The table lists the net spin moment per atom, formation energy and volume per atom of 17 crystals that contain germanium, calculated with PBE+U in VASP. The column of mean atomic mass is determined by the formula, not by the calculations. Such calculations leave open whether each crystal can be prepared. Some of them exist only on paper.

| crystal | net moment per atom (μB) | mean atomic mass (u) | formation energy (eV/atom) | volume per atom (Å³) |
|---|---|---|---|---|
| GdAg6Ge4 (Amm2) | 0.00 | 99.54 | -0.018 | 19.6 |
| EuAlAu3Ge6 (R-3c) | 0.65 | 109.60 | -0.156 | 20.5 |
| Gd2Re3Si2Ge2 (P2_1/c) | 1.56 | 119.40 | -0.409 | 17.2 |
| Sr2Eu3Ge10 (P-3m1) | 0.47 | 90.49 | -0.512 | 25.5 |
| Gd3NiGe2 (Pnma) | 3.71 | 112.62 | -0.757 | 23.2 |
| Gd4RhIr6Ge6 (Im-3m) | 1.68 | 136.53 | -0.812 | 17.9 |
| Mn3GeSn3O8 (P1) | 0.00 | 48.10 | -1.663 | 19.2 |
| Eu4SiGeS8 (Pmc2_1) | 2.00 | 68.93 | -1.699 | 25.1 |
| NaNiGe2O6 (C2/c) | 0.10 | 32.29 | -1.814 | 12.0 |
| Zn3NiGe2O8 (Pmc2_1) | 0.14 | 37.72 | -1.824 | 11.5 |
| RbNiGe3O8 (C2) | 0.00 | 37.70 | -1.874 | 17.0 |
| Rb4CoGe2O7 (P-1) | 0.21 | 47.00 | -1.941 | 20.9 |
| Na2CrGeO5 (P2_12_12) | 0.22 | 27.84 | -2.061 | 12.9 |
| BaCo2Ge2O7 (Cmcm) | 0.00 | 42.70 | -2.131 | 15.7 |
| V3Ge2O8 (P2_1/c) | 0.54 | 32.78 | -2.268 | 12.1 |
| RbV3Ge2O9 (P6_3/mmc) | 0.40 | 35.17 | -2.372 | 14.5 |
| Ca3Fe2Ge4O14 (P321) | 0.00 | 32.45 | -2.386 | 12.7 |

Of the crystals in the table, Sr2Eu3Ge10 has the largest volume per atom (25.5 Å³) and Zn3NiGe2O8 the smallest volume per atom (11.5 Å³). Crystals with a larger volume per atom tend to have a higher mean atomic mass as well.

The trend does not hold for Eu4SiGeS8 and Gd4RhIr6Ge6. Although the volume per atom of Eu4SiGeS8 is larger (25.1 Å³ compared with 17.9 Å³), its mean atomic mass is lower, at 68.93 u against 136.53 u. For the 3 crystals that contain europium, the mean volume per atom is 23.7 Å³. The remaining crystals average 16.2 Å³. EuAlAu3Ge6 and Rb4CoGe2O7 have nearly the same volume per atom (20.5 Å³ and 20.9 Å³) but clearly different values of the mean atomic mass (109.60 u and 47.00 u).